Mean nearest-neighbour distances for a set of crystals of two elements

The table below lists the mean nearest-neighbour distances of 10 crystals of two elements, calculated with LDA in GPAW. The mean atomic mass column does not come from the calculations but from the chemical formula.

```
crystal    structure  mean nearest-neighbour distance (Å)  mean atomic mass (u)
Nb3Cd          Pm-3n                               2.6670                 97.78
InSe           P-6m2                               2.6175                 96.90
HfZn       CsCl type                               2.7889                121.94
PtRu          P4/mmm                               2.6808                148.07
FeTe2           Pa-3                               2.5202                103.68
ZrZn       CsCl type                               2.8190                 78.30
KBi2     cubic Laves                               3.4684                152.35
Hg2H       CdI2 type                               2.3764                134.06
Al3Si2          Immm                               2.6217                 27.42
TiZn       CsCl type                               2.6509                 56.62
```

In this table, the mean atomic mass and the mean nearest-neighbour distance are not related in any clear way. No uniform trend of the mean nearest-neighbour distance accompanies the steps down the group in TiZn 2.6509 Å, ZrZn 2.8190 Å, HfZn 2.7889 Å.